**Table of density and volume per atom for elemental crystals**

Here are 12 elemental crystals with their density and volume per atom, calculated with PBE using the unnamed code.

```
crystal  structure  density (g/cm³)  volume per atom (Å³)
Sb          I4_132              3.1                 66.27
Br             fcc              5.1                 26.27
Ca            Immm              1.6                 42.35
Rb          P4_132              1.5                 97.24
Se        I4_1/amd              5.4                 24.18
Sb            R-3m              6.3                 32.15
Ga             fcc              6.1                 18.98
Mn           Pm-3m              7.6                 11.96
Br           Ia-3d              3.8                 35.03
Pb             fcc             10.8                 31.89
Ge           P-3m1              5.1                 23.88
Cr          I4/mmm              7.3                 11.82
```

Of all the crystals here, Rb has the largest volume per atom (97.24 Å³) and Cr the smallest (11.82 Å³). There is a tendency for a larger volume per atom to come with a lower density. Compare Pb with Ga. The volume per atom of Pb is larger (31.89 Å³ against 18.98 Å³), and still its density of 10.8 g/cm³ is higher than that of Ga, which is 6.1 g/cm³. Although its atoms take up more room, Pb comes out denser than Ga. Its mean atomic mass is 207.20 u, compared with 69.72 u for Ga, and that more than makes up for the larger volume per atom. Sb (R-3m) and Ge are another exception: Sb (R-3m) has the larger volume per atom (32.15 Å³ against 23.88 Å³), yet its density is higher than that of Ge (6.3 g/cm³ against 5.1 g/cm³). Sb (R-3m) has the larger volume per atom, yet it is denser than Ge. The reason is that its atoms are heavier on average, 121.76 u against 72.63 u, and density is mean atomic mass divided by volume per atom. Take Sb (R-3m) and Pb. Their volume per atom is almost equal (32.15 Å³ against 31.89 Å³), while their density differs clearly (6.3 g/cm³ against 10.8 g/cm³).